Crystals of space group I4/mmm: maximum zone-centre phonon frequency without LO shift, Debye temperature and elastic constant C11

Listed below are 14 crystals of space group I4/mmm. For each, the maximum zone-centre phonon frequency without LO shift, Debye temperature and elastic constant C11 were calculated with PET-OMAD-S, using UPET.

```
crystal   max. phonon at Γ, no LO shift (cm⁻¹)  elastic Debye temperature (K)  C11 (GPa)
Ta3NbC4                                 628.69                            507        632
TaAl2Ru                                 340.94                            336        232
LaScP                                   325.45                            325        169
YSc2AlN4                                540.95                            777        352
SrAu2Si2                                386.55                            268        150
LuRu2Si2                                428.37                            356        254
Ti2MoN3                                 586.72                            659        440
Ba2HfSe4                                239.01                            215        109
Zr2TiN3                                 615.78                            668        414
K2Na3Cl5                                228.50                            265         35
InPd3                                   202.19                            279        211
Al2Os                                   446.94                            479        286
Ca2ZnN2                                 671.33                            452        143
LaRh2Si2                                351.24                            399        224
```

The elastic constant C11 ranges from 35 GPa for K2Na3Cl5 to 632 GPa for Ta3NbC4. As a rule, a higher Debye temperature comes with a higher elastic constant C11. The trend is clear but not strict. YSc2AlN4 and Ta3NbC4 go against this tendency. YSc2AlN4 has the higher Debye temperature of the two (777 K against 507 K). Yet its elastic constant C11 is lower (352 GPa against 632 GPa).